# Crystals of space group P4/nmm compared by Fermi velocity, maximum zone-centre phonon frequency without LO shift and product of resistivity and mean free path

For 10 crystals of space group P4/nmm, the Fermi velocity, maximum zone-centre phonon frequency without LO shift and product of resistivity and mean free path were calculated with PBEsol in VASP 6.6.1, and the results are collected below.

```
crystal,mean Fermi velocity (×10⁵ m/s),"max. phonon at Γ, no LO shift (cm⁻¹)",resistivity × mean free path (×10⁻¹⁶ Ω m²)
InBi,6.67,121.04,28.04
TaPt,5.16,181.06,12.22
TaNi,4.33,226.85,10.20
AgPt,4.05,189.33,8.23
TaRh,3.45,197.49,7.88
TaMo,7.15,263.67,7.13
NiPd,2.67,262.75,6.51
PtRu,5.37,238.85,5.50
PtRh,3.48,240.24,4.33
CoRu,3.73,251.72,4.25
```

The largest product of resistivity and mean free path belongs to InBi (28.04 ×10⁻¹⁶ Ω m²) and the smallest to CoRu (4.25 ×10⁻¹⁶ Ω m²). The maximum zone-centre phonon frequency without LO shift and the product of resistivity and mean free path largely run against each other: a higher maximum zone-centre phonon frequency without LO shift usually comes with a smaller product of resistivity and mean free path. One exception is TaMo, which has a higher maximum zone-centre phonon frequency without LO shift than PtRh (263.67 cm⁻¹ against 240.24 cm⁻¹) but a larger product of resistivity and mean free path (7.13 ×10⁻¹⁶ Ω m² against 4.33 ×10⁻¹⁶ Ω m²).